Calculated electron affinity and band gap of films with (100) faces

The following table gives electron affinity and band gap for 12 films with (100) faces. The values were obtained with optB88-vdW, as implemented in CP2K 2026.2. Structural relaxation was done separately, with PBEsol, before these calculations.

| crystal | crystal structure | film | electron affinity (eV) | band gap (eV) |
|---|---|---|---|---|
| Li2SnO3(100) | Cmc2_1 | 5.0 Å | 3.7 | 2.68 |
| Ga3SbAs2(100) | Imm2 | 8.2 Å | 3.9 | 0.87 |
| CsScF4(100) | I-4m2 | 16.2 Å | 2.7 | 5.49 |
| In5SbP4(100) | I-4m2 | 8.5 Å | 4.1 | 0.69 |
| Zn5TeSe2S2(100) | Imm2 | 8.0 Å | 3.9 | 1.47 |
| Sr2ZnAsP(100) | Cmc2_1 | 6.3 Å | 3.6 | 0.21 |
| Hf3Se2O4(100) | – | 8 Å, Se at the surface | 4.9 | 0.86 |
| Al2InP3(100) | I-4m2 | 5.9 Å | 5.2 | 0.52 |
| HfO2(100) | – | 8 Å, O at the surface | 3.4 | 4.13 |
| ZrTiO4(100) | Pmn2_1 | 3.9 Å | 3.6 | 4.24 |
| Si2Ge(100) | C2/m | 17.5 Å, H-capped | 3.9 | 0.90 |
| ZnCd4Se3S2(100) | Imm2 | 4.2 Å | 3.8 | 2.16 |

Of the crystals listed, Al2InP3(100) has the largest electron affinity (5.2 eV) and CsScF4(100) the smallest (2.7 eV). In general, the band gap is smaller where the electron affinity is larger. Zn5TeSe2S2(100) and Sr2ZnAsP(100) run against this tendency. The electron affinity is 3.9 eV for Zn5TeSe2S2(100) and 3.6 eV for Sr2ZnAsP(100), but the band gap of Zn5TeSe2S2(100), 1.47 eV, is larger than that of Sr2ZnAsP(100), 0.21 eV.